### Table of mean nearest-neighbour distance and bulk modulus for crystals of three elements

This page collects 14 crystals of three elements together with their mean nearest-neighbour distance and bulk modulus, which we calculated with PET-MAD-S 1.6 using UPET 0.3.1.

```
crystal	mean nearest-neighbour distance (Å)	bulk modulus (GPa)
CsRbCl2 (R-3m)	3.365	15.3
Sn4Se7S (R3m)	2.680	39.8
Ba2Si3Ge (Imm2)	2.683	43.8
GeSn4C (Cm)	2.304	58.9
CuAu3Sn4 (P-3m1)	2.734	80.2
Ag9AuBi2 (Cmmm)	2.932	88.3
GaPd2Sb (Pmn2_1)	2.587	106.5
In4PN3 (P-43m)	2.236	111.7
Zr4GeC3 (P-43m)	2.268	130.8
Ru2AsP (Pmn2_1)	2.386	178.4
TaNbO3 (Cm)	2.082	189.5
Mo3Si5C8 (P3m1)	1.913	211.0
Hf3Nb2C5 (I4/mmm)	2.260	244.7
VMo3N4 (P2/m)	2.127	286.4
```

There is a general tendency for the bulk modulus to be lower in crystals whose mean nearest-neighbour distance is larger, with some exceptions. One exception to this is Ag9AuBi2, which has a larger mean nearest-neighbour distance than Sn4Se7S (2.932 Å against 2.680 Å), yet its bulk modulus of 88.3 GPa is higher than the 39.8 GPa of Sn4Se7S. In4PN3 and Hf3Nb2C5 have nearly the same mean nearest-neighbour distance, 2.236 Å and 2.260 Å, yet their bulk modulus differs clearly, at 111.7 GPa and 244.7 GPa. The 3 crystals that contain tin have a mean bulk modulus of 59.6 GPa, while the others average 146.0 GPa.